# Crystals of three elements and their volume per atom, minimum direct gap and effective electron mass

The calculations cover 13 crystals of three elements. They were run with vdW-DF2 in SIESTA 5.4.2. The table collects the resulting volume per atom, minimum direct gap and effective electron mass.

\begin{tabular}{lrrrr}
\hline
crystal & structure & volume per atom (Å³) & minimum direct gap (eV) & electron mass (mₑ) \\
\hline
H9C14I & Pnma & 11.8 & 2.37 & 2.87 \\
Mg2Zn3O5 & R3m & 12.9 & 1.49 & 0.23 \\
MgZrO3 & Cm & 13.0 & 2.89 & 1.55 \\
Si2GeO6 & C2 & 13.2 & 4.07 & 0.56 \\
B2PN & P-6m2 & 13.9 & 0.76 & 0.19 \\
CaZrO3 & Cm & 14.1 & 3.04 & 1.23 \\
Ta2Zn2O7 & C2/m & 14.4 & 3.46 & 1.24 \\
CdSnF6 & R-3 & 15.2 & 3.26 & 0.52 \\
VAsO5 & P-1 & 15.8 & 1.31 & 4.00 \\
SrZrO3 & Cm & 16.1 & 3.49 & 1.47 \\
Ti2GeO6 & C2 & 17.2 & 3.41 & 1.75 \\
ZnSnO2 & P4mm & 18.3 & 2.01 & 0.40 \\
SrWS4 & I4\_1/a & 28.2 & 1.15 & 0.86 \\
\hline
\end{tabular}

The range of the effective electron mass runs from 0.19 mₑ for B2PN to 4.00 mₑ for VAsO5. The minimum direct gap and the effective electron mass show no clear relation in this table. Down one group, in the series MgZrO3 1.55 mₑ, CaZrO3 1.23 mₑ, SrZrO3 1.47 mₑ, the effective electron mass does not follow a single direction.